**Calculated distance to the site's neighbours and change in volume per atom for point defects in crystals that contain copper**

The table holds calculated distance to the site's neighbours and change in volume per atom for 12 point defects in crystals that contain copper. All runs used r2SCAN in VASP.

| crystal | crystal structure | defect | mean distance to neighbours (Å) | change in volume (%) |
|---|---|---|---|---|
| HfCu2Te3 | C2/m | Zn-doped, cell of 24 atoms | 2.845 | 0.802 |
| Ca2Cu6P5 | I4/mmm | 10% Te | 2.768 | 7.841 |
| CsCu4S3 | P4/mmm | 16.7% Cl | 2.757 | 4.943 |
| Cu2Ag | P-3m1 | In-doped, cell of 27 atoms | 2.747 | 1.122 |
| CdCu2GeTe4 | I-42m | 12.5% Bi | 2.706 | 0.781 |
| InCuSe2 | I-42d | Tl-doped, cell of 32 atoms | 2.706 | 0.439 |
| ZnCuAgSiTe4 | I-4 | Ge-doped, cell of 32 atoms | 2.637 | 0.611 |
| Ca3Cu8 | Im-3m | 3.12% Cd | 2.603 | 2.058 |
| ZnCu | CsCl type | 12.5% Li | 2.527 | −0.303 |
| Cu | fcc | 6.25% Be | 2.490 | −1.519 |
| TlCu2Se2 | I4/mmm | 25% S | 2.324 | −2.176 |
| BaCu2O2 | I4_1/amd | 25% H | 1.659 | 0.305 |

The largest distance to the site's neighbours in the table belongs to Zn-doped HfCu2Te3, at 2.845 Å, and the smallest to BaCu2O2 with 25% H, at 1.659 Å. The distance to the site's neighbours and the change in volume per atom tend to rise together in this table. CdCu2GeTe4 with 12.5% Bi and Ca3Cu8 with 3.12% Cd do not fit the tendency. With 2.706 Å against 2.603 Å, CdCu2GeTe4 with 12.5% Bi has the larger distance to the site's neighbours, while its change in volume per atom of 0.781 % is smaller than the 2.058 % of Ca3Cu8 with 3.12% Cd. I note that Ca2Cu6P5 with 10% Te and In-doped Cu2Ag are close in distance to the site's neighbours, 2.768 Å versus 2.747 Å, yet far apart in change in volume per atom, 7.841 % versus 1.122 %.